## Films with (010) faces that contain oxygen compared by ionisation energy and minimum direct gap

For 15 films with (010) faces that contain oxygen, ionisation energy and minimum direct gap were calculated with HSE06@PBE in GPAW 26.7.0 and are tabulated below. The underlying crystal structures were obtained by relaxation with PBEsol.

| crystal | crystal structure | film | ionisation energy (eV) | minimum direct gap (eV) |
|---|---|---|---|---|
| HfSiO4(010) | Cmmm | 16.3 Å | 8.4 | 3.3 |
| Sn2PbO3(010) | P2_1/m | 3.9 Å | 5.4 | 2.3 |
| MgZnCdO3(010) | Cm | 6.6 Å | 7.1 | 3.1 |
| GaAuO3(010) | Cc | 18.8 Å | 7.3 | 2.7 |
| BaSnO2(010) | P2_1/c | 16.4 Å | 4.0 | 2.6 |
| SiGeO4(010) | P2_1/c | 8.6 Å | 9.8 | 4.9 |
| Ge2PNO(010) | Cc | 6.2 Å | 6.3 | 2.3 |
| Li3AlGa2O6(010) | C2/m | 4.3 Å | 6.7 | 3.7 |
| KIO3(010) | P2_1/m | 6.4 Å | 7.7 | 5.7 |
| HfO2(010) | P2_1/c | 10.3 Å | 4.9 | 3.3 |
| ZrHfSO3(010) | – | 10 Å, S at the surface | 7.7 | 3.8 |
| Ge2N2O(010) | Cc | 5.4 Å | 7.8 | 4.1 |
| Li2PdO2(010) | Immm | 3.8 Å | 5.1 | 3.0 |
| GaBSO2(010) | Ima2 | 18.0 Å | 7.0 | 2.2 |
| HfGeO4(010) | P2_1/m | 3.9 Å | 9.0 | 6.3 |

HfGeO4(010) has the largest minimum direct gap (6.3 eV), GaBSO2(010) the smallest (2.2 eV). Crystals with a higher ionisation energy mostly have a larger minimum direct gap as well. An exception is GaBSO2(010): its ionisation energy is higher than that of HfO2(010) (7.0 eV against 4.9 eV), yet its minimum direct gap is smaller (2.2 eV against 3.3 eV). A mean minimum direct gap of 4.4 eV holds for the 4 crystals that contain germanium, compared with 3.2 eV for the others.